### Crystals of space group P-31m: maximum atomic spin moment, lattice parameter a and elastic constant C11

This table covers maximum atomic spin moment, lattice parameter a and elastic constant C11 for 7 crystals of space group P-31m. The numbers come from calculations. They were run in the unnamed code with r2SCAN.

| crystal | max. spin moment of an atom (μB) | a (Å) | C11 (GPa) |
|---|---|---|---|
| Mn2FeC6N6 | 4.4 | 5.9985 | 97 |
| Mn2FeP6C6 | 2.1 | 6.3669 | 172 |
| Fe7Ni2 | 3.0 | 4.5055 | 239 |
| Mn2ZnO6 | 2.4 | 4.8319 | 307 |
| Mn2N | 2.5 | 4.8658 | 363 |
| Co7Ni2 | 2.0 | 4.2777 | 387 |
| Ni2Rh7 | 0.9 | 4.6002 | 471 |

The top value of the elastic constant C11 belongs to Ni2Rh7: 471 GPa. The bottom value belongs to Mn2FeC6N6: 97 GPa. Compare the elastic constant C11 with the maximum atomic spin moment. Crystals with a higher elastic constant C11 mostly have a smaller maximum atomic spin moment. This is a tendency, not a rule. An exception is Mn2N compared with Mn2FeP6C6. Its elastic constant C11 is higher: 363 GPa versus 172 GPa. Its maximum atomic spin moment is larger: 2.5 μB versus 2.1 μB. Group the crystals by whether they contain iron. The 3 that do average 169 GPa in elastic constant C11. The others average 382 GPa.